Films that contain cadmium: surface energy and mean nearest-neighbour distance

The surface energy and mean nearest-neighbour distance of 7 films that contain cadmium follow. They were calculated with the unnamed code, using PBEsol.

```
crystal	crystal structure	film	surface energy (J/m²)	mean nearest-neighbour distance (Å)
SrCaCd4Sb4(010)	C2/m	7.0 Å	0.6	2.90
CsCd4As3(11-20)	R-3m	11.2 Å	0.4	2.77
CdSn4Se5(100)	I4/m	4.7 Å	0.4	2.75
MgCdS2(11-20)	P3m1	12.2 Å	0.5	2.43
CdGeAsP(11-20)	R3m	10.2 Å	0.3	2.41
Zn2CdHgS4(11-20)	P3m1	3.9 Å	0.3	2.29
Cd5HgO6(010)	C2/m	5.0 Å	1.4	2.28
```

In this table the surface energy and the mean nearest-neighbour distance show no clear relation. The largest mean nearest-neighbour distance belongs to SrCaCd4Sb4(010), at 2.90 Å. The smallest mean nearest-neighbour distance belongs to Cd5HgO6(010), at 2.28 Å.